The density, formation energy and mean nearest-neighbour distance in this table belong to 15 crystals of three elements and result from calculations with LDA in VASP 6.6.1. The column with the mean atomic mass follows from the formula and does not depend on the calculations.

```
crystal,structure,density (g/cm³),mean atomic mass (u),formation energy (eV/atom),mean nearest-neighbour distance (Å)
Ir3MoO8,C2/m,10.5,67,-1.4653,1.953
CuScO2,P4/mmm,5.9,35,-2.1986,2.003
LiPSe2,Cm,4.4,49,-0.5345,2.349
MnFePt,P3m1,14.4,102,0.0086,2.400
GaIn2S4,P3m1,4.4,61,-0.5807,2.423
PdPt2Si3,P4mm,11.4,97,-0.6438,2.425
Cu2TeSe,P3m1,6.8,83,-0.0354,2.431
KNa5S6,Amm2,2.2,29,-0.9367,2.484
Ti3Cu2Ru,Pmmn,7.5,62,-0.1891,2.507
Cu11Ag3Ir2,P3m1,11.7,88,0.1292,2.526
ZrTi7Si8,Pmmm,4.7,41,-0.6165,2.609
VAlRe2,F-43m,13.6,113,-0.1198,2.616
InCuPd,P3m1,10.5,95,-0.2735,2.622
Ca2FeI6,Fm-3m,5.4,100,-1.1131,2.770
Ta3Nb3W2,Pmmm,14.8,149,-0.0303,2.781
```

As the density rises, the mean atomic mass tends to rise too. Ir3MoO8 and Ca2FeI6 go against the tendency. The density of Ir3MoO8 is higher (10.5 g/cm³, compared with 5.4 g/cm³), and still its mean atomic mass is lower: 67 u compared with 100 u. Ca2FeI6 has the heavier atoms but a lower density than Ir3MoO8. The reason is the volume per atom, which is 30.6 Å³ for Ca2FeI6 and 10.6 Å³ for Ir3MoO8. Ta3Nb3W2 has the highest density in the table, 14.8 g/cm³, and KNa5S6 has the lowest, 2.2 g/cm³.